**Calculated band gaps of crystals that contain oxygen**

The table lists the band gaps of 8 crystals that contain oxygen, calculated with PBE in GPAW 26.7.0. The geometries come from an earlier relaxation with PBEsol. The mean atomic mass is not a calculated result but follows directly from the formula.

```
crystal        structure  mean atomic mass (u)  band gap (eV)
SO2             P4_32_12                 21.35           2.71
Mg6ScAl2GaO12         Pm                 23.02           3.29
TiO2              P6_422                 26.62           3.47
ZrTiSn2O6           Pmm2                 47.25           1.52
BaYFeCuO5           P4mm                 47.29           0.00
Ba3SrSn4O12         Pmm2                 58.32           1.29
SnPbBi2O6           Pmm2                 83.99           0.75
TaTeO             Pmn2_1                108.18           0.00
```

Crystals with a higher mean atomic mass generally have a smaller band gap, though not without exception. TiO2 does not follow this pattern: its mean atomic mass is higher than that of SO2 (26.62 u against 21.35 u), yet its band gap is larger (3.47 eV against 2.71 eV). ZrTiSn2O6 and BaYFeCuO5 have almost the same mean atomic mass (47.25 u and 47.29 u) but clearly different values of band gap (1.52 eV and 0.00 eV).